The table below lists elastic constant C33, density, elastic constant C12 and elastic constant C11 for 9 crystals of space group P3m1. All values were calculated with MACE-MPA-0 in MACE 0.3.16.

```
crystal,C33 (GPa),density (g/cm³),C12 (GPa),C11 (GPa)
CoCuPd,304,9.7,122,265.11
MnCoPd,281,9.0,95,204.04
CoPd3Te2Se2,129,8.4,93,118.30
SrCd2SbP,67,5.5,33,73.40
Ge11Sn,133,5.2,45,123.22
CaZn2CdO4,137,4.8,79,132.40
YAlAsN,96,4.1,86,136.12
Mg2HgS3,87,3.9,42,82.63
CaAlCdSi2,89,3.5,31,85.56
```

CoCuPd comes out with the highest density, 9.7 g/cm³. At the other end is CaAlCdSi2, with 3.5 g/cm³. Crystals with a higher density mostly have a higher elastic constant C12 as well. It is a tendency, not a strict rule. Against this, SrCd2SbP has a higher density than YAlAsN (5.5 g/cm³ against 4.1 g/cm³). Its elastic constant C12, 33 GPa, is lower than that of YAlAsN, 86 GPa. The mean density is 9.0 g/cm³ for the 3 crystals that contain palladium. It is 4.5 g/cm³ for all others.

Whether every crystal here can be made is a separate question. These calculations do not answer it, and some of the crystals exist only on paper.